We calculated the maximum zone-centre phonon frequency without LO shift, minimum optical phonon frequency and density of 9 crystals of space group Cmmm that contain sulfur with SevenNet-0, using SevenNet, and the results are collected in the following table.

```
crystal	max. phonon at Γ, no LO shift (cm⁻¹)	min. optical phonon at Γ (cm⁻¹)	density (g/cm³)
Cr2SO9	806.6	-616.0	3.250
TaSO	559.1	40.4	8.244
Sb4TeSO4	408.3	-135.1	6.629
VAlS4	405.6	-126.2	3.031
NbSbS4	352.6	-81.3	3.971
VSnS4	328.3	-96.3	3.903
Mg3ZnS4	302.4	73.6	3.156
FePb3S4	268.1	-98.3	7.031
Ge3SnS4	220.7	-178.9	4.514
```

Within this set, the minimum optical phonon frequency does not vary in any consistent way with the maximum zone-centre phonon frequency without LO shift. The maximum zone-centre phonon frequency without LO shift ranges from 220.7 cm⁻¹ for Ge3SnS4 to 806.6 cm⁻¹ for Cr2SO9. The table reports imaginary phonon frequencies as negative numbers. Where such a value occurs, the corresponding structure is not stable in this form.